Calculated band gap, volume per atom, lattice parameter c and effective electron mass for crystals of space group Pnnm

All 6 crystals of space group Pnnm in the table were run through GPAW with r2SCAN to obtain their band gap, volume per atom, lattice parameter c and effective electron mass.

| crystal | band gap (eV) | volume per atom (Å³) | c (Å) | electron mass (mₑ) |
|---|---|---|---|---|
| FeP2 | 0.66 | 12.652 | 2.724 | 1.289 |
| RuP2 | 0.61 | 14.619 | 2.900 | 0.690 |
| OsAs2 | 0.80 | 16.999 | 3.038 | 0.880 |
| FeS2 | 1.30 | 13.533 | 3.383 | 1.573 |
| InS | 1.78 | 24.602 | 3.957 | 0.368 |
| CaCl2 | 6.03 | 27.910 | 4.152 | 0.925 |

There is a general tendency for a larger lattice parameter c to come with a larger volume per atom. An exception is FeS2 against RuP2. Its lattice parameter c is larger (3.383 Å against 2.900 Å), yet its volume per atom is smaller (13.533 Å³ against 14.619 Å³). Of all entries, CaCl2 comes out with the largest volume per atom (27.910 Å³) and FeP2 with the smallest volume per atom (12.652 Å³).